Computed density of states at the Fermi level and Fermi velocity of selected crystals of three elements

Table contents: density of states at the Fermi level and Fermi velocity of 15 crystals of three elements, from PBE calculations performed with CP2K. Geometries were taken from a preceding PBEsol relaxation. The mean atomic masses listed are formula-based values, not calculation results.

| crystal | structure | DOS at the Fermi level (states/eV per atom) | mean Fermi velocity (×10⁵ m/s) | mean atomic mass (u) |
|---|---|---|---|---|
| TaRu2W | Heusler | 1.67 | 2.89 | 141.7 |
| Ta2GaMo | Heusler | 1.28 | 2.90 | 131.9 |
| CoRhRu | P3m1 | 1.23 | 3.96 | 87.6 |
| LiTa2Mo | Heusler | 0.84 | 4.13 | 116.2 |
| VZnNi | Imm2 | 0.83 | 2.30 | 58.3 |
| TiTaRu2 | Heusler | 0.81 | 3.56 | 107.7 |
| TaAl2Ir | I-4m2 | 0.56 | 3.47 | 106.8 |
| LiNiO2 | R-3m | 0.54 | 1.86 | 24.4 |
| In2TeS | R-3m | 0.50 | 8.00 | 97.3 |
| TiCoCu2 | P4mm | 0.47 | 3.38 | 58.5 |
| Ga2TeS | R-3m | 0.42 | 9.73 | 74.8 |
| Ti2CN | P4/mmm | 0.31 | 6.08 | 30.4 |
| NiPdGe2 | P4mm | 0.29 | 6.55 | 77.6 |
| LiMoO2 | R-3m | 0.23 | 7.49 | 33.7 |
| LiWO2 | R-3m | 0.21 | 8.10 | 55.7 |

The data show a general trend of density of states at the Fermi level rising with mean atomic mass. Compared with LiNiO2, NiPdGe2 has a higher mean atomic mass (77.6 u against 24.4 u), while its density of states at the Fermi level is lower (0.29 states/eV per atom against 0.54 states/eV per atom). Crystals that contain ruthenium (3 in total) show a mean density of states at the Fermi level of 1.24 states/eV per atom, compared with 0.54 states/eV per atom for the others. TaRu2W has the highest density of states at the Fermi level in the table (1.67 states/eV per atom), and LiWO2 has the lowest density of states at the Fermi level (0.21 states/eV per atom).